For 7 films with (10-10) faces, we calculated the electron affinity, ionisation energy, band gap and surface energy relative to the bulk and H2 using PBEsol as implemented in GPAW, and the results are collected here.

```
crystal      crystal structure              film  electron affinity (eV)  ionisation energy (eV)  band gap (eV)  surface energy against bulk and H2 (J/m²)
SiGe(10-10)           wurtzite   6.8 Å, H-capped                     3.6                     4.5           0.97                                      0.238
SnC(10-10)              P6_3mc   9.2 Å, H-capped                     2.8                     4.5           1.74                                     -0.169
Ge(10-10)                  R-3   3.6 Å, H-capped                     3.2                     5.4           2.23                                      0.316
SiC(10-10)            wurtzite   8.0 Å, H-capped                     2.2                     5.0           2.81                                     -0.003
Si(10-10)             P6_3/mmc  16.6 Å, H-capped                     3.9                     4.4           0.50                                      0.201
SiSn(10-10)              P-3m1   3.7 Å, H-capped                     3.4                     4.9           1.52                                      0.251
GeSn(10-10)           wurtzite  11.2 Å, H-capped                     3.9                     4.4           0.44                                      0.379
```

As a general tendency, the band gap is larger in crystals whose ionisation energy is higher. For Ge(10-10) and SiC(10-10) the pattern is reversed: Ge(10-10) leads in ionisation energy (5.4 eV against 5.0 eV), yet its band gap is smaller (2.23 eV against 2.81 eV).